This table gives calculated formation energy, volume per atom and density for 15 crystals of space group Imm2. The method is MACE-MPA-0+D3(BJ), and the calculations were done in MACE. The mean atomic mass is given for reference. It is derived from the formula, not computed.

```
crystal    formation energy (eV/atom)  volume per atom (Å³)  density (g/cm³)  mean atomic mass (u)
TiAl2PbO6                     -2.6657                10.373              6.5                 40.50
Mg4Zn3O7                      -2.3368                 9.611              5.0                 28.95
SiGe2SnO8                     -2.0861                 9.821              5.9                 35.00
Mg2Zn3O5                      -2.0749                12.049              4.5                 32.47
SiCO4                         -1.8896                12.646              2.3                 17.35
KNO2                          -1.1764                18.767              1.9                 21.28
LiNO2                         -1.1145                10.275              2.1                 13.24
NaNO2                         -1.0949                13.329              2.1                 17.25
TaNbAs2                       -0.6440                16.982             10.4                105.92
In2SeS2                       -0.5803                27.090              4.6                 74.55
Al2GaP3                       -0.5217                20.202              3.0                 36.10
Al3As2P                       -0.4792                21.832              3.3                 43.63
Al2InAsP2                     -0.4052                22.661              3.7                 50.94
Ga2BP3                        -0.2271                16.878              4.0                 40.53
ZnHg4Te5                      -0.1472                33.852              7.4                150.57
```

At one end of the density column stands TaNbAs2 with 10.4 g/cm³. At the other end stands KNO2 with 1.9 g/cm³. There is a broad trend in the table. A higher density tends to go with a higher mean atomic mass, though not in every case.

Not every crystal fits. Mg4Zn3O7 has the higher density (5.0 g/cm³, against 3.3 g/cm³ for Al3As2P) but the lower mean atomic mass (28.95 u, against 43.63 u). On average, the atoms of Al3As2P weigh more than those of Mg4Zn3O7. It is still the less dense of the two, since each of its atoms occupies 21.832 Å³, while those of Mg4Zn3O7 occupy 9.611 Å³.